**Band gap and net spin moment per atom in a set of crystals that contain lithium**

The following table covers 6 crystals that contain lithium. Their band gap and net spin moment per atom are not measured values but results of LDA calculations that I carried out with GPAW. The geometry of each crystal comes from a prior relaxation with rev-vdW-DF2. The mean atomic mass in the table is not a result of the calculations but follows from the chemical formula.

```
crystal          mean atomic mass (u)  band gap (eV)  net moment per atom (μB)
Li2Mn3F8 (R-3m)                 25.44            1.5                       1.2
Li2Ni3F8 (R-3m)                 26.30            1.0                       0.5
LiAuReCl6 (R3)                  66.98            0.3                       0.3
LiAuMoCl6 (R3)                  56.95            0.0                       0.2
Li2Co3F8 (R-3m)                 26.36            0.0                       0.7
LiVP2Se6 (C2)                   59.37            0.0                       0.2
```

The mean net spin moment per atom is 0.8 μB for the 3 crystals that contain fluorine and 0.2 μB for the others. The table shows a general trend of smaller net spin moments per atom in crystals with higher mean atomic masses. LiAuReCl6 does not fit this tendency: its mean atomic mass is higher than that of LiAuMoCl6 (66.98 u against 56.95 u), yet its net spin moment per atom is larger (0.3 μB against 0.2 μB).